Table of energy above the bulk and mean nearest-neighbour distance for single layers that contain tellurium

This table gives 9 single layers that contain tellurium with their energy above the bulk and mean nearest-neighbour distance, calculated in SevenNet with SevenNet-0+D3(BJ).

```
crystal,energy above the bulk (J/m²),mean nearest-neighbour distance (Å)
Sb2Te2S,0.441,2.90
BiSb3Te6,0.432,3.02
BiSbTe3,0.427,3.04
InBi2SbTe4S2,0.406,2.87
Bi2Sb2Te5Se,0.396,3.02
InTe,0.330,2.83
GaInTe2,0.314,2.69
GaGeTe,0.301,2.52
GaIn3TeSe3,0.285,2.61
```

The largest mean nearest-neighbour distance belongs to BiSbTe3 (3.04 Å), the smallest mean nearest-neighbour distance to GaGeTe (2.52 Å). Crystals with a higher energy above the bulk mostly have a larger mean nearest-neighbour distance, with some exceptions. One exception: the energy above the bulk of Sb2Te2S is higher than that of BiSbTe3, 0.441 J/m² against 0.427 J/m², yet its mean nearest-neighbour distance, 2.90 Å, is smaller than 3.04 Å.